### Debye temperature, mean nearest-neighbour distance and Poisson's ratio across a set of crystals that contain palladium

None of the values in this table are measured. The Debye temperature, mean nearest-neighbour distance and Poisson's ratio of these 7 crystals that contain palladium come from EAM calculations carried out in LAMMPS.

| crystal | structure | elastic Debye temperature (K) | mean nearest-neighbour distance (Å) | Poisson's ratio |
|---|---|---|---|---|
| AgPd3 | Cu3Au type | 260.61 | 2.7786 | 0.384 |
| Fe4CoPd5 | P4/mmm | 334.35 | 2.6466 | 0.356 |
| CoNiPd2 | Pmmm | 329.69 | 2.6363 | 0.354 |
| Ni2PdPt2 | Cm | 273.04 | 2.6067 | 0.383 |
| Co2Ni2CuPd3 | Pmm2 | 318.13 | 2.5614 | 0.356 |
| Co5AgPd | P2_1/m | 347.97 | 2.5287 | 0.351 |
| Fe2CoNi4Pd | P4/mmm | 369.41 | 2.5160 | 0.332 |

Of all the crystals listed, AgPd3 has the highest Poisson's ratio (0.384) and Fe2CoNi4Pd the lowest (0.332). In most cases, going to a crystal with a higher Debye temperature brings a lower Poisson's ratio. A counterexample is Fe4CoPd5, which has a higher Debye temperature than CoNiPd2 (334.35 K against 329.69 K) and still a Poisson's ratio that is higher (0.356 against 0.354).